For 12 crystals of 5 elements, the table reports density, shear modulus and bulk modulus as obtained from calculations with PET-OMat-S. These calculations were carried out in UPET 0.3.1.

```
crystal         structure  density (g/cm³)  shear modulus (GPa)  bulk modulus (GPa)
YSc3AlInN6             Cm            5.212                105.1              164.20
Mg7Zn2CdSe4S6          P1            3.165                 19.7               51.71
CdHg3TeSeS2          Amm2            6.776                 13.4               42.42
BaSrMgReO6          F-43m            6.687                 68.5              127.87
TaNb3Ge4Bi2Sb2       I4mm            9.703                 68.1              116.45
Hf4Si4P2ICl          I4mm            8.002                 66.9              102.39
Zn3Al3AsP2S3           Cm            3.365                 39.3               70.69
K8ZnHgAs2P2            Pm            2.528                  7.3               15.42
ZnAgAuGeTe4            P2            6.339                 16.1               42.97
ZrHfSiGeS2           Pmm2            6.955                 84.3              124.90
NaSc3HgSb2As2        Cmm2            4.547                 10.6               40.07
AlIn4AuAs5P            Cm            5.531                 19.1               54.79
```

YSc3AlInN6 shows the highest bulk modulus in the table, with 164.20 GPa. K8ZnHgAs2P2 lies at the other end, with 15.42 GPa. The data show a tendency for the bulk modulus and the shear modulus to move together. A crystal with a higher bulk modulus mostly has a higher shear modulus. BaSrMgReO6 runs against this tendency when compared with ZrHfSiGeS2. Its bulk modulus is higher, with 127.87 GPa as opposed to 124.90 GPa. Its shear modulus, however, is lower, with 68.5 GPa as opposed to 84.3 GPa. The 3 crystals that contain mercury have a mean bulk modulus of 32.64 GPa. The remaining crystals average 95.11 GPa.